### Calculated density and mean nearest-neighbour distance of crystals of space group P3m1

Calculated density and mean nearest-neighbour distance are given for 9 crystals of space group P3m1. The calculations used PET-OMAD-S and were run in UPET 0.3.1. The mean atomic mass is not a calculated quantity. It follows directly from the chemical formula.

```json
[
  {"crystal": "LiAlTe2", "density (g/cm³)": 4.623, "mean atomic mass (u)": 72, "mean nearest-neighbour distance (Å)": 2.744},
  {"crystal": "CuAg", "density (g/cm³)": 10.027, "mean atomic mass (u)": 86, "mean nearest-neighbour distance (Å)": 2.589},
  {"crystal": "ZnHgTeSe", "density (g/cm³)": 6.933, "mean atomic mass (u)": 118, "mean nearest-neighbour distance (Å)": 2.542},
  {"crystal": "SiGe2Pb", "density (g/cm³)": 6.069, "mean atomic mass (u)": 95, "mean nearest-neighbour distance (Å)": 2.504},
  {"crystal": "Zn3Cd2Hg3S8", "density (g/cm³)": 5.828, "mean atomic mass (u)": 80, "mean nearest-neighbour distance (Å)": 2.413},
  {"crystal": "SiSn2C", "density (g/cm³)": 5.975, "mean atomic mass (u)": 69, "mean nearest-neighbour distance (Å)": 2.251},
  {"crystal": "ZnSnN2", "density (g/cm³)": 6.510, "mean atomic mass (u)": 53, "mean nearest-neighbour distance (Å)": 2.041},
  {"crystal": "Si7C5", "density (g/cm³)": 3.052, "mean atomic mass (u)": 21, "mean nearest-neighbour distance (Å)": 1.850},
  {"crystal": "InBN2", "density (g/cm³)": 6.095, "mean atomic mass (u)": 38, "mean nearest-neighbour distance (Å)": 1.706}
]
```

The mean nearest-neighbour distance ranges from 1.706 Å for InBN2 to 2.744 Å for LiAlTe2. There is a tendency for the mean atomic mass to be higher in crystals whose mean nearest-neighbour distance is larger, with some exceptions. The tendency does not hold for LiAlTe2 compared with SiGe2Pb. With a larger mean nearest-neighbour distance (2.744 Å, against 2.504 Å for SiGe2Pb), LiAlTe2 has a lower mean atomic mass, 72 u against 95 u.